6 point defects in crystals that contain zirconium listed. Their maximum atomic spin moment and gap between filled and empty levels were calculated with HSEsol, run in VASP 6.6.1. Geometry came from an earlier relaxation with PBEsol, not with the method used here.

```
crystal     crystal structure                                      defect  max. spin moment of an atom (μB)  gap between filled and empty levels (eV)
ZrHfO4                 P2_1/m                                     12.5% F                               0.4                                       0.5
BaZrO3       cubic perovskite                                     16.7% N                               0.6                                       0.0
ZrHf3O8                  Amm2                   V-doped, cell of 24 atoms                               1.0                                       2.7
ZrTi2Pb3O9               Pmm2                  Ag-doped, cell of 30 atoms                               0.4                                       1.7
Zr3HfO8                  Pmm2                  Nb-doped, cell of 24 atoms                               0.8                                       1.5
ZrHf2TiO8                  Pm  Hf vacancy (site 1 of 2), cell of 23 atoms                               0.8                                       0.0
```

Gap between filled and empty levels and maximum atomic spin moment do not follow each other here in any clear way.